This table gives band gaps for 11 crystals that contain aluminium. None of these values are measured. They come from SCAN calculations carried out in GPAW. Structural relaxation was done beforehand with r2SCAN. No calculation was needed for the mean atomic mass, since it follows from the formula.

| crystal | mean atomic mass (u) | band gap (eV) |
|---|---|---|
| MgAl2O4 (spinel) | 20 | 6.185 |
| MgAlGaO4 (Imma) | 26 | 4.757 |
| GaAlN2 (I-42d) | 31 | 3.494 |
| AlIn2BN4 (Pm) | 40 | 0.995 |
| LuAlO3 (P6_3/mmc) | 50 | 4.134 |
| Lu2Y3AlO9 (P31m) | 53 | 4.940 |
| AlCu3 (Fm-3m) | 54 | 0.000 |
| Al5In3As4P4 (P1) | 56 | 1.724 |
| GaAlAs2 (P-4m2) | 62 | 1.375 |
| AlIn5As5P (Pm) | 84 | 0.307 |
| AlAuTe2 (I-42d) | 120 | 0.397 |

MgAl2O4 has the largest band gap in the table (6.185 eV), and AlCu3 the smallest (0.000 eV). The mean atomic mass and the band gap tend to move in opposite directions here: a higher mean atomic mass usually comes with a smaller band gap. Compare Lu2Y3AlO9 with GaAlN2. Although Lu2Y3AlO9 has the higher mean atomic mass (53 u versus 31 u), its band gap of 4.940 eV is larger than the 3.494 eV of GaAlN2. Al5In3As4P4 is a further exception. Its mean atomic mass is higher than that of AlIn2BN4 (56 u against 40 u), yet its band gap is larger than that of AlIn2BN4 (1.724 eV against 0.995 eV). If we separate out the 4 crystals that contain oxygen, their mean band gap comes to 5.004 eV, against 1.185 eV for the rest.